**Density, shear modulus and Poisson's ratio of crystals that contain palladium**

Take 10 crystals that contain palladium. Their density, shear modulus and Poisson's ratio were worked out with SevenNet-0 in SevenNet, and that is what the table shows. Unlike the other columns, the mean atomic mass follows from the formula alone.

```
crystal	density (g/cm³)	mean atomic mass (u)	shear modulus (GPa)	Poisson's ratio
Ti2Pd2SiGe (Pmn2_1)	7.4	68.21	32.4	0.3985
FeCoPd2 (Pmmm)	10.0	81.90	39.1	0.3495
Fe2Ni5Pd (Pmmm)	9.1	63.95	52.7	0.3560
Cs2NiPd2Se4 (Fmmm)	5.3	94.80	6.0	0.3250
PdPt3Si4 (P2_1/m)	10.9	100.50	28.2	0.4140
Pd3Sb4 (C2/m)	8.7	115.19	11.5	0.4347
Rb4Ni3Pd3S8 (C2)	4.1	60.76	6.4	0.3612
LiCuPd (Imma)	6.3	58.97	30.4	0.3632
NiPdPtRu (Pmmm)	13.7	115.32	69.9	0.3581
Ni3Ag2PdSn2 (Pm)	9.8	91.96	20.4	0.4203
```

Pd3Sb4 comes out with the highest Poisson's ratio in the table, 0.4347, while Cs2NiPd2Se4 has the lowest, 0.3250. Knowing the Poisson's ratio of a crystal here doesn't tell you much about its shear modulus, since the two aren't related in any obvious way. Rb4Ni3Pd3S8 and NiPdPtRu have nearly the same Poisson's ratio, 0.3612 and 0.3581, yet their shear moduli are clearly apart, at 6.4 GPa and 69.9 GPa.